# Crystals that contain tantalum: minimum direct gaps

The table below lists minimum direct gaps for 18 crystals that contain tantalum, calculated with LDA in GPAW 26.7.0. Geometries come from an earlier relaxation with PBEsol. Unlike the other columns, mean atomic mass follows from the formula and was not calculated.

| crystal | structure | mean atomic mass (u) | minimum direct gap (eV) |
|---|---|---|---|
| Ba2TaBiSe6 | Fm-3m | 114 | 0.502 |
| KLiTaNbS6 | R3 | 51 | 0.664 |
| TaNbO5 | I4mm | 51 | 1.215 |
| TaVO5 | P2_1/m | 45 | 1.567 |
| TaCu3Se3S | R3m | 80 | 2.058 |
| TaPb2BiO6 | C2/m | 90 | 2.060 |
| RbLiTa2O6 | P4/mmm | 55 | 2.099 |
| Ba2TaBiO6 | C2/m | 76 | 2.378 |
| MgTaNbO6 | P-42_1m | 44 | 2.429 |
| CsNaTa2O6 | Amm2 | 61 | 2.471 |
| KLiTa2O6 | R32 | 50 | 2.495 |
| TaNbO5 | Pmm2 | 51 | 2.560 |
| YTaO4 | Cmmm | 56 | 2.648 |
| BaTa2O6 | Pbam | 66 | 3.441 |
| Sr2TaAlO6 | I4/m | 48 | 3.561 |
| Li4TaAlO6 | Amm2 | 28 | 3.579 |
| Ba2LaTaO6 | C2/m | 69 | 3.688 |
| KTaO3 | R-3 | 54 | 4.574 |

Knowing the minimum direct gap of a crystal here tells you little about its mean atomic mass. Minimum direct gap ranges from 0.502 eV for Ba2TaBiSe6 to 4.574 eV for KTaO3. The 15 crystals that contain oxygen have a mean minimum direct gap of 2.718 eV, the rest a mean of 1.075 eV.